Shear modulus, density and transverse speed of sound for a set of crystals that contain zinc

Values of shear modulus, density and transverse speed of sound for 15 crystals that contain zinc are given below. They were calculated with LAMMPS 22 Jul 2025 at the Stillinger-Weber level.

| crystal | structure | shear modulus (GPa) | density (g/cm³) | transverse speed of sound (km/s) |
|---|---|---|---|---|
| Zn2Hg3Te5 | Imm2 | 17 | 7.238 | 1.5 |
| Zn2CdHg3Te6 | P1 | 17 | 6.993 | 1.6 |
| ZnCd2Te3 | Cm | 21 | 5.819 | 1.9 |
| ZnCdHgSe3 | C222_1 | 25 | 6.530 | 2.0 |
| Zn2Cd4Te5S | P1 | 22 | 5.713 | 2.0 |
| ZnCd3Te3S | R3m | 23 | 5.650 | 2.0 |
| Zn3CdTe3Se | Pmm2 | 23 | 5.674 | 2.0 |
| Zn6Te5S | P-4m2 | 24 | 5.476 | 2.1 |
| ZnCd4HgSe5S | P1 | 30 | 5.987 | 2.3 |
| Zn4Te3S | Pmm2 | 28 | 5.373 | 2.3 |
| Zn8Cd2Te3Se4S3 | Pm | 32 | 5.223 | 2.5 |
| Zn5SeS4 | Imm2 | 28 | 4.324 | 2.5 |
| Zn7HgTe2S6 | P3m1 | 35 | 5.040 | 2.6 |
| CdZnS2 | Pmc2_1 | 32 | 4.528 | 2.7 |
| Zn2TeS | R3m | 36 | 4.967 | 2.7 |

In most cases, the crystal with the higher transverse speed of sound has the lower density. ZnCd4HgSe5S and ZnCd3Te3S go against this tendency. ZnCd4HgSe5S has the higher transverse speed of sound of the two (2.3 km/s against 2.0 km/s). Yet its density is higher: 5.987 g/cm³ against 5.650 g/cm³. Mean density: 5.228 g/cm³ for the 10 crystals that contain sulfur, 6.451 g/cm³ for the rest. These calculations do not tell us whether each crystal can be made. Some of them exist only on paper.